**Crystals that contain tin compared by elastic constant C11, bulk modulus and entropy at 298 K**

For 13 crystals that contain tin, the table gives the elastic constant C11, bulk modulus and entropy at 298 K as calculated with PET-OMAD-S in UPET.

\begin{tabular}{lrrrr}
\hline
crystal & structure & C11 (GPa) & bulk modulus (GPa) & entropy at 298 K (J/(K·mol of atoms)) \\
\hline
Rb2HgSnTe4 & I-42m & 28.30 & 16.06 & 52.02 \\
SnPbSe2 & R-3m & 75.88 & 46.40 & 50.79 \\
CdSnAs2 & I-42d & 75.81 & 53.95 & 39.86 \\
CdSnSe2 & R-3m & 90.07 & 59.46 & 46.55 \\
BeSnAs2 & I-42d & 96.23 & 63.32 & 30.08 \\
Cd2SnS3 & P-3m1 & 109.32 & 70.20 & 39.94 \\
BeSnP2 & I-42d & 116.17 & 75.94 & 23.50 \\
Y3SnC & Pm-3m & 190.01 & 84.98 & 32.63 \\
Sc3SnC & Pm-3m & 231.66 & 103.21 & 25.13 \\
Ti2Sn & P6\_3/mmc & 198.05 & 113.71 & 31.46 \\
LuNi2Sn & Heusler & 171.91 & 126.01 & 40.99 \\
HfPdSn & half-Heusler & 194.12 & 135.63 & 37.62 \\
Ni2AgSn & Heusler & 159.78 & 150.71 & 36.89 \\
\hline
\end{tabular}

On the whole, the crystals with the higher bulk modulus also have the higher elastic constant C11. The tendency fails for Ni2AgSn against Sc3SnC: the bulk modulus of Ni2AgSn is higher (150.71 GPa versus 103.21 GPa), and still its elastic constant C11 is lower (159.78 GPa versus 231.66 GPa). The bulk modulus ranges from 16.06 GPa for Rb2HgSnTe4 to 150.71 GPa for Ni2AgSn.